**Table of band gaps for crystals that contain molybdenum**

The table below gives the band gaps of 9 crystals that contain molybdenum, which I calculated with LDA in CP2K 2026.2. Before these calculations, I relaxed all structures with r2SCAN+rVV10. Note on the table: the mean atomic mass is taken from the formula and is not a calculated quantity.

\begin{tabular}{lrr}
\hline
crystal & mean atomic mass (u) & band gap (eV) \\
\hline
TlMo2BiO6 (Pmm2) & 70.1 & 0.00 \\
MoSe2 (Pa-3) & 84.6 & 0.00 \\
MoSe2 (CdI2 type) & 84.6 & 0.00 \\
Mo4Te3S5 (Cm) & 77.2 & 0.58 \\
MoTe2 (P6\_3/mmc) & 117.0 & 0.73 \\
MoSe2 (P6\_3/mmc) & 84.6 & 0.85 \\
MoSe2 (R3m) & 84.6 & 0.87 \\
MoS2 (P6\_3/mmc) & 53.4 & 0.90 \\
MoSe2 (P-6m2) & 84.6 & 0.94 \\
\hline
\end{tabular}

I find a steady decrease in band gap as one element moves down its group: MoS2 0.90 eV, MoSe2 (P6_3/mmc) 0.85 eV, MoTe2 0.73 eV. For these crystals, mean atomic mass and band gap appear unrelated.